For 10 crystals that contain sulfur, we calculated the band gaps with PW91 in FLEUR MaX-R8.1, and the results are collected below. Structures were not relaxed in these runs but taken from a prior relaxation with PBEsol. The mean atomic mass was worked out from the formula of each crystal, not from the calculations.

```
crystal	structure	mean atomic mass (u)	band gap (eV)
MnS	R-3m	43.5	0.458
Cd2SnPb2S5	R3m	91.8	0.634
ZnHgSeS	R3m	94.3	0.249
CuS	P4_2/mmc	47.8	0.000
Zn2SeS	P3m1	60.4	1.558
GaInS3	R3c	56.1	0.376
CaSn3Se2S2	P4/mmm	77.3	0.000
MgZnCdS3	P3m1	49.7	0.796
ZnS	zinc blende	48.7	2.190
CaCuS2	P4/mmm	41.9	0.000
```

The mean atomic mass of CuS and of ZnS is nearly identical, at 47.8 u and 48.7 u, yet the band gap is 0.000 eV for CuS and 2.190 eV for ZnS. We see no consistent pattern between the mean atomic mass and the band gap among these entries. Taking only the 4 crystals that contain zinc, the mean band gap is 1.198 eV. For the others it is 0.245 eV.